This entry records minimum optical phonon frequency, volume per atom and density for 10 crystals of space group Cm. None of the values are measured: each comes from a GFN1-xTB calculation in tblite.

```
crystal,min. optical phonon at Γ (cm⁻¹),volume per atom (Å³),density (g/cm³)
SiSnC8,160,7.885,5.12
ScGa4InN6,68,12.603,5.74
Al8SbP7,29,21.781,2.64
Al4Ga2As5P,47,22.216,4.07
Al2Ga4As3P3,57,22.583,3.99
AlGa2As3,45,23.191,4.67
Si7Ge3Sn2,-28,24.041,3.75
Ga6SbAs5,27,24.860,5.09
In7As3P4,27,27.159,5.03
In4As3P,17,27.631,5.37
```

Minimum optical phonon frequency runs from -28 cm⁻¹ for Si7Ge3Sn2 up to 160 cm⁻¹ for SiSnC8. By and large, the volume per atom falls as the minimum optical phonon frequency rises. Crystals whose minimum optical phonon frequency is higher tend to have a volume per atom that is smaller. It does not hold for Al2Ga4As3P3 against Al8SbP7: minimum optical phonon frequency 57 cm⁻¹ against 29 cm⁻¹, but volume per atom 22.583 Å³ against 21.781 Å³, so the volume per atom of Al2Ga4As3P3 is larger. A minus sign on a phonon frequency in this table marks it as imaginary, and a structure with such a frequency is not stable in this form. Calculations of this kind do not show whether all of these crystals can be made, and some exist only on paper.